Crystals of space group Imma: bulk modulus, mean nearest-neighbour distance, shear modulus and transverse speed of sound

Listed: bulk modulus, mean nearest-neighbour distance, shear modulus and transverse speed of sound of 10 crystals of space group Imma. All values were calculated with SevenNet-0 in SevenNet.

| crystal | bulk modulus (GPa) | mean nearest-neighbour distance (Å) | shear modulus (GPa) | transverse speed of sound (km/s) |
|---|---|---|---|---|
| BaPdS2 | 56.60 | 2.6199 | 18 | 1.812 |
| TiSnS4 | 36.26 | 2.4731 | 17 | 2.182 |
| LiCuPd | 100.87 | 2.6048 | 30 | 2.190 |
| CoCu2S4 | 99.82 | 2.2571 | 25 | 2.300 |
| Sn2BiSbO7 | 155.24 | 2.1453 | 65 | 2.970 |
| CaTa2SnO7 | 146.44 | 2.0781 | 80 | 3.382 |
| ScZnGaO4 | 150.49 | 2.0335 | 60 | 3.470 |
| TaNbC2 | 305.86 | 2.2407 | 133 | 3.497 |
| BaZrTi2O7 | 159.06 | 2.0370 | 68 | 3.631 |
| ScAlO3 | 209.72 | 1.9343 | 87 | 4.622 |

As a rule, the bulk modulus rises with the shear modulus in this table. CaTa2SnO7 and Sn2BiSbO7 run against this. CaTa2SnO7 has the higher shear modulus (80 GPa against 65 GPa), but its bulk modulus, 146.44 GPa, is lower than the 155.24 GPa of Sn2BiSbO7. The 3 crystals that contain sulfur have a mean bulk modulus of 64.23 GPa, the others one of 175.38 GPa. Of all entries, the bulk modulus is highest for TaNbC2, at 305.86 GPa, and lowest for TiSnS4, at 36.26 GPa.

Whether each of these crystals can actually be made is not established by such calculations, and some are known only on paper.